Calculated band gap and electron affinity of films that contain caesium

The table below lists the band gap and electron affinity of 11 films that contain caesium, calculated with HSE06@PBE in GPAW 26.7.0. The crystal structures used in these calculations had previously been relaxed with r2SCAN.

| crystal | crystal structure | film | band gap (eV) | electron affinity (eV) |
|---|---|---|---|---|
| CsKF2(110) | P4/mmm | 8.6 Å | 6.21 | 0.7 |
| CsCSN(100) | Pnma | 4.1 Å | 5.18 | 1.4 |
| Cs2NaInCl6(110) | Fm-3m | 7.4 Å | 4.63 | 3.2 |
| Cs2IBr(110) | P4/mmm | 9.3 Å | 4.50 | 1.3 |
| CsGeCl3(11-20) | R3m | 3.9 Å | 4.35 | 2.0 |
| Cs2SnCl6(110) | Fm-3m | 7.3 Å | 4.33 | 3.9 |
| CsCdBr3(10-10) | P6_3/mmc | 13.2 Å | 4.17 | 2.4 |
| Cs3HF2(001) | Immm | 6.4 Å | 3.64 | 0.6 |
| CsLiS(11-20) | P6_3/mmc | 6.4 Å | 2.76 | 1.6 |
| CsAuO(100) | Cmcm | 5.8 Å | 2.30 | 1.1 |
| Cs2O(11-20) | R-3m | 4.1 Å | 1.98 | 1.1 |

With 3.9 eV, the electron affinity of Cs2SnCl6(110) is the largest in the table. That of Cs3HF2(001), 0.6 eV, is the smallest. Knowing the electron affinity of a crystal in this table gives no clear indication of its band gap. Splitting the table by whether the crystals contain chlorine gives a mean electron affinity of 3.0 eV for those 3 and 1.3 eV for the rest.